A worked example: minimum direct gaps in crystals of space group R3m

We calculated the minimum direct gaps of 7 crystals of space group R3m with revPBE, running the calculations in GPAW. The table gathers the results. The structures used here were relaxed beforehand with PBE, another method. Unlike the other values, the mean atomic mass is simply worked out from the formula of each crystal.

| crystal | mean atomic mass (u) | minimum direct gap (eV) |
|---|---|---|
| Zr2Rh2BiSb | 120 | 1.4 |
| SrZrHfSnO6 | 57 | 3.5 |
| InAlSb2 | 96 | 0.3 |
| MgCdTeS | 74 | 0.8 |
| MgPbSeS | 86 | 1.2 |
| GaInP2 | 62 | 0.6 |
| AlInAsP | 62 | 0.7 |

Plotting minimum direct gap against mean atomic mass for these crystals would give no clear trend.